### Calculated electron affinity, band gap and ionisation energy of sheets that contain lead

Calculations with LDA in GPAW 26.7.0 were carried out for 7 sheets that contain lead. The resulting electron affinity, band gap and ionisation energy are summarized in the table. The calculations were carried out on structures that had already been relaxed with rev-vdW-DF2.

```
crystal	form	electron affinity (eV)	band gap (eV)	ionisation energy (eV)
BaSn2PbF8	2 layers	2.309	3.86	6.2
PbI2	single layer	3.805	2.49	6.3
CdPbBr4	single layer	3.850	2.98	6.8
PbSe	3 layers	3.857	0.86	4.7
PbCl2	parallel, Cl over a deeper Cl	4.439	2.68	7.1
PbBr2	3 layers	4.674	2.42	7.1
PbBi2Te4	parallel, Te over Te	4.693	0.78	5.5
```

Across the table, a larger electron affinity mostly coincides with a smaller band gap. An exception to this tendency is provided by CdPbBr4 and PbI2: CdPbBr4 has the larger electron affinity of the two (3.850 eV against 3.805 eV), yet its band gap (2.98 eV) is larger than that of PbI2 (2.49 eV).